# Overview of the density of states near the Fermi level and work function of films that contain platinum

This table gives the density of states near the Fermi level and work function of 7 films that contain platinum. All values were calculated with PW91 using VASP. The structures used here are those obtained from an earlier relaxation with PBEsol.

| crystal | crystal structure | film | DOS within 0.2 eV of the Fermi level (states/eV per atom) | work function (eV) |
|---|---|---|---|---|
| ZnPt3(111) | Cu3Au type | 8.9 Å | 0.954 | 5.24 |
| CoPtSi2(010) | Pmc2_1 | 11.8 Å | 0.310 | 4.75 |
| AuPt3(001) | C2/c | 6.9 Å | 1.552 | 5.76 |
| Fe3Pt(111) | Cu3Au type | 10.6 Å | 1.285 | 4.96 |
| ZnAl2Ga2Pt(010) | R3m | 8.4 Å | 0.474 | 4.43 |
| NiPtSiGe(100) | Pmn2_1 | 3.5 Å | 0.621 | 4.85 |
| PdPtSiGe(100) | Pmn2_1 | 7.1 Å | 0.394 | 4.73 |

Crystals with a larger work function tend to have a higher density of states near the Fermi level as well, although the trend is not without exceptions. This does not hold for CoPtSi2(010) and ZnAl2Ga2Pt(010). Although the work function of CoPtSi2(010) is larger (4.75 eV compared with 4.43 eV), its density of states near the Fermi level of 0.310 states/eV per atom is lower than the 0.474 states/eV per atom of ZnAl2Ga2Pt(010). In this set, the work function is largest for AuPt3(001) and smallest for ZnAl2Ga2Pt(010).